The minimum direct gaps given here for 9 crystals of four elements came from PBEsol+D3(BJ) calculations run in VASP. Before these calculations, all structures were relaxed with PBE+D3(BJ). Unlike the other columns, the mean atomic mass came directly from the formula of each crystal.

```json
[
  {"crystal": "Sb2TeSeS (P2/m)", "minimum direct gap (eV)": 0.387, "mean atomic mass (u)": 96.43},
  {"crystal": "Au2PH2Cl (Pm)", "minimum direct gap (eV)": 0.599, "mean atomic mass (u)": 77.06},
  {"crystal": "Ga4TeSeS2 (P3m1)", "minimum direct gap (eV)": 0.157, "mean atomic mass (u)": 68.70},
  {"crystal": "Ga3InSe2S2 (P3m1)", "minimum direct gap (eV)": 0.830, "mean atomic mass (u)": 68.26},
  {"crystal": "SiGe5AsP5 (Cm)", "minimum direct gap (eV)": 0.362, "mean atomic mass (u)": 51.75},
  {"crystal": "AlGaIn2N4 (Pmm2)", "minimum direct gap (eV)": 0.732, "mean atomic mass (u)": 47.80},
  {"crystal": "Ag2PH2Cl (Pm)", "minimum direct gap (eV)": 0.955, "mean atomic mass (u)": 47.36},
  {"crystal": "AlGaB2N4 (Pmm2)", "minimum direct gap (eV)": 2.798, "mean atomic mass (u)": 21.79},
  {"crystal": "AlB3P2N2 (Pmm2)", "minimum direct gap (eV)": 1.139, "mean atomic mass (u)": 18.67}
]
```

Where the mean atomic mass was higher, the minimum direct gap was mostly smaller. Sb2TeSeS and Ga4TeSeS2 did not fit this. The mean atomic mass of Sb2TeSeS was higher (96.43 u against 68.70 u), but its minimum direct gap, 0.387 eV, was larger than the 0.157 eV of Ga4TeSeS2.

These calculations did not show whether all of these crystals can be made, and some of them exist only on paper.